## Films that contain phosphorus compared by ionisation energy, electron affinity and minimum direct gap

None of the values in this table are measured. The ionisation energy, electron affinity and minimum direct gap of these 14 films that contain phosphorus come from HSE06 calculations carried out in VASP. Keep in mind that the structures were not relaxed with the same method: the relaxation was done with PBE.

| crystal | crystal structure | film | ionisation energy (eV) | electron affinity (eV) | minimum direct gap (eV) |
|---|---|---|---|---|---|
| Na2InCuP2(001) | P-4m2 | 21.3 Å | 2.58 | 1.79 | 0.80 |
| K4ZnP2(11-20) | R-3m | 8.5 Å | 3.04 | 2.24 | 0.79 |
| In3SbAsP(100) | Imm2 | 11.1 Å | 5.04 | 4.00 | 1.04 |
| InBPN(11-20) | R3m | 5.1 Å | 5.38 | 4.73 | 0.88 |
| In3SbP2(100) | Imm2 | 8.7 Å | 5.38 | 3.67 | 1.71 |
| In2AsP(11-20) | R3m | 8.6 Å | 5.45 | 3.82 | 1.63 |
| In3AsP2(100) | I-4m2 | 6.4 Å | 5.48 | 4.25 | 1.66 |
| Ga2In2AsP3(11-20) | R3m | 8.2 Å | 5.61 | 3.61 | 2.03 |
| In2SbP(11-20) | P3m1 | 4.4 Å | 5.65 | 3.38 | 2.27 |
| Al2GaAs2P(100) | Imm2 | 8.0 Å | 5.85 | 3.89 | 2.25 |
| AlGaSbP(11-20) | P3m1 | 4.1 Å | 5.88 | 3.59 | 2.42 |
| Al2AsP(11-20) | R3m | 13.9 Å | 5.93 | 4.33 | 1.99 |
| Li3PSe4(100) | I-42m | 11.9 Å | 5.95 | 3.63 | 2.35 |
| Al2Ga3P5(11-20) | R3m | 7.8 Å | 6.00 | 3.94 | 2.41 |

Knowing the electron affinity of a crystal here tells you little about its ionisation energy.